Using GPAW 26.7.0 with PBEsol, we computed the surface energy, mean nearest-neighbour distance, work function and density of states near the Fermi level of 9 films that contain zinc. The table gives the values.

<table>
<tr><th>crystal</th><th>crystal structure</th><th>film</th><th>surface energy (J/m²)</th><th>mean nearest-neighbour distance (Å)</th><th>work function (eV)</th><th>DOS within 0.2 eV of the Fermi level (states/eV per atom)</th></tr>
<tr><td>ZnCuTe2(11-20)</td><td>P3m1</td><td>8.3 Å</td><td>0.4</td><td>2.510</td><td>5.244</td><td>0.5</td></tr>
<tr><td>ZnSnTeC(11-20)</td><td>R3m</td><td>5.7 Å</td><td>0.4</td><td>2.086</td><td>4.540</td><td>0.4</td></tr>
<tr><td>MnZnSe2(10-10)</td><td>P-3m1</td><td>13.0 Å</td><td>0.5</td><td>2.609</td><td>5.043</td><td>0.3</td></tr>
<tr><td>ZnCrTe2(11-20)</td><td>R-3m</td><td>5.9 Å</td><td>0.6</td><td>2.732</td><td>4.395</td><td>0.5</td></tr>
<tr><td>LiZn(110)</td><td>CsCl type</td><td>10.7 Å</td><td>0.8</td><td>2.613</td><td>3.587</td><td>0.4</td></tr>
<tr><td>ZnAl4Pd(11-20)</td><td>R-3m</td><td>4.2 Å</td><td>1.3</td><td>2.517</td><td>4.476</td><td>0.5</td></tr>
<tr><td>Zn2C(001)</td><td>P4_2/mnm</td><td>8.2 Å</td><td>1.5</td><td>1.952</td><td>4.611</td><td>0.2</td></tr>
<tr><td>TiZn3(111)</td><td>Cu3Au type</td><td>17.8 Å</td><td>1.6</td><td>2.675</td><td>3.980</td><td>0.8</td></tr>
<tr><td>Mn2ZnAl(110)</td><td>P4/mmm</td><td>5.7 Å</td><td>2.1</td><td>2.559</td><td>4.395</td><td>0.8</td></tr>
</table>

ZnCuTe2(11-20) came out with the largest work function, 5.244 eV, while LiZn(110) had the smallest work function, 3.587 eV. There was a general trend in the table for the mean nearest-neighbour distance to be smaller when the work function was larger.

ZnCuTe2(11-20) and Zn2C(001) went against the tendency. The work function was larger for ZnCuTe2(11-20) (5.244 eV) than for Zn2C(001) (4.611 eV), while the mean nearest-neighbour distance of ZnCuTe2(11-20) (2.510 Å) was larger than that of Zn2C(001) (1.952 Å). MnZnSe2(10-10) and ZnSnTeC(11-20) also went against the trend: MnZnSe2(10-10) had the larger work function (5.043 eV against 4.540 eV), yet its mean nearest-neighbour distance was larger than that of ZnSnTeC(11-20) (2.609 Å against 2.086 Å).